# Calculated band gaps for crystals of space group C2/m

Using the unnamed code with HSE06, the band gaps were calculated for 17 crystals of space group C2/m. The table shows the results. The crystal structures were relaxed beforehand with PBEsol, a different method from the one used for these values. The mean atomic mass follows from the chemical formula alone and did not need any calculation.

```
crystal,mean atomic mass (u),band gap (eV)
Li3Al2GaO6,20,7.1
Na4AlGaNi2F14,26,5.9
CaV2O6,26,4.5
Sc6AlN7,28,1.1
ZrTiO4,34,4.3
V2CdO6,34,4.1
Li4NbAg3O8,36,0.0
ZrNbO4,41,0.0
Sc3GaIn2N6,43,3.0
TaAlO4,45,5.8
Ag2CO3,46,1.9
HfMoO5,51,3.3
Ti2FeSe2S2,53,0.0
Co3Se4,70,0.0
Hf3CrN4,80,0.0
Nb2Te3,114,0.0
VAu4,168,0.0
```

A larger band gap mostly goes with a lower mean atomic mass in this table. Compare TaAlO4 with Sc6AlN7. The band gap of TaAlO4 is larger (5.8 eV against 1.1 eV), while its mean atomic mass is higher (45 u against 28 u).